The table lists volume per atom, density and formation energy for 8 crystals that contain silicon, calculated with SevenNet-0 in SevenNet 0.13.0.

```
crystal               volume per atom (Å³)  density (g/cm³)  formation energy (eV/atom)
HfZn2SiO6 (P2_1/c)                   10.00            7.195                       -2.33
NaAlSi2O6 (C2/c)                     10.42            3.220                       -2.78
AlNi12Si2Ge (I4/mmm)                 10.99            8.124                       -0.41
HfTiSi2 (Pmc2_1)                     16.20            7.238                       -0.81
SnSiO4 (P2)                          16.53            3.529                       -2.07
SiGeO4 (P3)                          17.14            2.659                       -2.23
LaNi2Si (R-3m)                       17.51            6.744                       -0.67
TiSi2SnO8 (P3)                       19.55            2.483                       -2.50
```

For the formation energy, the two ends of the table are NaAlSi2O6 at -2.78 eV/atom and AlNi12Si2Ge at -0.41 eV/atom. The formation energy and the density tend to rise together: a higher formation energy usually comes with a higher density. The tendency does not hold for SnSiO4 and HfZn2SiO6. The formation energy of SnSiO4 is higher, at -2.07 eV/atom against -2.33 eV/atom, but its density is lower: 3.529 g/cm³ against 7.195 g/cm³. Averaged over the 5 crystals that contain oxygen, the formation energy is -2.38 eV/atom, against -0.63 eV/atom for the rest.